This table collects calculated density of states near the Fermi level and substitution energy for 12 yttrium-doped crystals, obtained with PBE in VASP.

| crystal | crystal structure | defect | DOS within 0.4 eV of the Fermi level (states/eV per atom) | substitution energy (eV) |
|---|---|---|---|---|
| ZrHfC2 | R-3m | Y-doped, +1% biaxial strain in the (0001) plane, cell of 32 atoms | 0.2 | 1.7 |
| Li | bcc | Y-doped, cell of 54 atoms | 0.5 | 0.7 |
| LaTe | rock salt | Y-doped, cell of 32 atoms | 0.7 | 0.6 |
| ScHf3 | P6_3/mmc | Y-doped, cell of 24 atoms | 0.9 | 0.5 |
| HfTiSi4 | C2/m | Y-doped, cell of 36 atoms | 0.3 | 0.5 |
| La2Au5Pd5 | P-3m1 | Y-doped, cell of 36 atoms | 0.4 | 0.4 |
| ZrHf | WC type | Y-doped, cell of 36 atoms | 1.0 | 0.4 |
| SrAl4 | I4/mmm | Y-doped, cell of 25 atoms | 0.3 | 0.2 |
| LaC2 | I4/mmm | Y-doped, cell of 24 atoms | 0.3 | 0.1 |
| BaCaSi4 | P2/m | Y-doped, cell of 24 atoms | 0.3 | 0.1 |
| LiSc2Ga2 | P4/mbm | Y-doped, cell of 30 atoms | 0.8 | 0.0 |
| SrCu2O3 | Pmmn | Y-doped, cell of 48 atoms | 0.3 | -1.7 |

The density of states near the Fermi level and the substitution energy appear unrelated across these crystals. The highest substitution energy in the table belongs to Y-doped ZrHfC2, at 1.7 eV, and the lowest to Y-doped SrCu2O3, at -1.7 eV. The 4 crystals that contain hafnium have a mean substitution energy of 0.8 eV. The others have a mean substitution energy of 0.1 eV. Defect energies are computed for neutral defects. The atoms involved are exchanged with the pure elements.